## Table of effective electron mass, band gap and formation energy for crystals of space group Cm

The table below gives the effective electron mass, band gap and formation energy of 12 crystals of space group Cm, as calculated with PBEsol in GPAW. The mean atomic mass is not a result of the calculations but follows directly from the formula.

| crystal | mean atomic mass (u) | electron mass (mₑ) | band gap (eV) | formation energy (eV/atom) |
|---|---|---|---|---|
| LaY2ScO6 | 45.77 | 1.03 | 3.73 | -3.514 |
| GaAlN2 | 31.18 | 0.25 | 2.87 | -0.987 |
| Ba2Zr3HfSn2O12 | 57.81 | 0.78 | 2.84 | -2.945 |
| ScAlInN3 | 38.13 | 0.30 | 1.99 | -1.022 |
| MgMnTe2 | 83.61 | 1.21 | 1.16 | -0.355 |
| CaGe2Sn3O6 | 53.12 | 0.42 | 1.10 | -1.517 |
| Cs4Si2As3P | 84.35 | 0.56 | 1.07 | -0.494 |
| Al5Sb2As3 | 60.32 | 0.33 | 0.89 | -0.289 |
| MgCd4HgSe3S3 | 83.97 | 0.09 | 0.70 | -0.649 |
| Al4In4SbAs3P4 | 64.85 | 0.09 | 0.53 | -0.289 |
| MgCd4HgSe6 | 95.70 | 0.06 | 0.51 | -0.613 |
| Al2Ga5InAs8 | 69.80 | 0.04 | 0.39 | -0.307 |

The effective electron mass ranges from 0.04 mₑ for Al2Ga5InAs8 to 1.21 mₑ for MgMnTe2. Where the effective electron mass is larger, the band gap is mostly larger too. Against this tendency, Cs4Si2As3P has a larger effective electron mass than GaAlN2 (0.56 mₑ against 0.25 mₑ) and still a smaller band gap (1.07 eV against 2.87 eV). For the 3 crystals that contain oxygen, the mean effective electron mass is 0.74 mₑ. For the remaining ones, it is 0.33 mₑ. The band gaps given here were obtained with PBEsol, which usually gives smaller values than measurement.